Results for formation energy, effective electron mass, minimum direct gap and maximum zone-centre phonon frequency without LO shift of crystals that contain lithium

Calculated values of the formation energy, effective electron mass, minimum direct gap and maximum zone-centre phonon frequency without LO shift are reported here for 7 crystals that contain lithium. All calculations were carried out in CP2K 2026.2 at the rev-vdW-DF2 level.

```
crystal   structure  formation energy (eV/atom)  electron mass (mₑ)  minimum direct gap (eV)  max. phonon at Γ, no LO shift (cm⁻¹)
BaLiBi        P-6m2                      -0.815                0.07                     0.35                                 326.8
BaLiSb        P-6m2                      -0.942                0.13                     0.61                                 339.7
LiInTe2       P-4m2                      -0.591                0.12                     0.73                                 338.8
LiInSeS  I2_12_12_1                      -0.957                0.24                     1.71                                 369.2
LiGaSeS  I2_12_12_1                      -1.022                0.27                     2.30                                 376.1
LiGaS2        I-42d                      -1.150                0.33                     2.75                                 393.5
LiCSN           R3m                      -0.418                1.26                     4.73                                2134.9
```

The crystals are ranked identically by effective electron mass and by maximum zone-centre phonon frequency without LO shift. The lowest maximum zone-centre phonon frequency without LO shift was calculated for BaLiBi and the highest for LiCSN, with values of 326.8 cm⁻¹ and 2134.9 cm⁻¹ respectively.